Calculated band gap, density and lattice parameter a for crystals of space group P3m1 that contain tellurium

The table below lists the band gap, density and lattice parameter a of 6 crystals of space group P3m1 that contain tellurium, calculated with vdW-DF-cx in VASP. The mean atomic mass needs no calculation of this kind, since it is fixed by the formula of each crystal.

```
crystal     band gap (eV)  density (g/cm³)  mean atomic mass (u)  a (Å)
Al4TeSe2S           0.588             3.47                  53.2  3.780
Ga4TeSe2S           0.541             4.95                  74.6  3.796
SnTeS               0.000             5.86                  92.8  3.875
In4TeSe2S           0.281             5.38                  97.1  4.053
AlGa2InTe4          0.266             5.23                  99.0  4.122
BiSbTe2             0.000             7.44                 146.5  4.371
```

On the whole, the density runs against the band gap. Where the band gap is larger, the density is usually lower. Compare In4TeSe2S with AlGa2InTe4. The former has the larger band gap, 0.281 eV against 0.266 eV, but its density is higher, 5.38 g/cm³ against 5.23 g/cm³. Going down the group, the band gap falls without interruption, as the series Al4TeSe2S 0.588 eV, Ga4TeSe2S 0.541 eV, In4TeSe2S 0.281 eV shows.